Values of lattice parameter c, band gap and volume per atom for crystals of space group R-3 that contain tin

For 10 crystals of space group R-3 that contain tin, the lattice parameter c, band gap and volume per atom were computed with LDA using VASP, and the results are given in the table.

| crystal | c (Å) | band gap (eV) | volume per atom (Å³) |
|---|---|---|---|
| TiSn2Se6 | 16.7214 | 0.000 | 23.1 |
| CuAuSn2 | 15.6990 | 0.000 | 19.9 |
| CdSnS3 | 17.5054 | 0.420 | 21.4 |
| Li2MoSnO6 | 13.8969 | 2.440 | 10.2 |
| CuSnO3 | 13.7037 | 0.000 | 10.9 |
| MgSnO3 | 13.9345 | 2.890 | 11.0 |
| BaSnO3 | 16.9372 | 2.922 | 15.6 |
| TaSn2BiO6 | 12.9522 | 1.841 | 14.0 |
| HgSnS3 | 17.8562 | 0.506 | 21.8 |
| ZnSnO3 | 13.8632 | 1.551 | 11.1 |

- As a rule, though with some exceptions, the volume per atom is larger for crystals whose lattice parameter c is larger.
- Against this tendency, the volume per atom of Li2MoSnO6 is smaller than that of TaSn2BiO6, 10.2 Å³ as opposed to 14.0 Å³, even though Li2MoSnO6 has the larger lattice parameter c of the two (13.8969 Å as opposed to 12.9522 Å).
- CdSnS3 likewise departs from the trend. Its lattice parameter c (17.5054 Å) is larger than that of TiSn2Se6 (16.7214 Å), while its volume per atom, at 21.4 Å³, is smaller than the 23.1 Å³ of TiSn2Se6.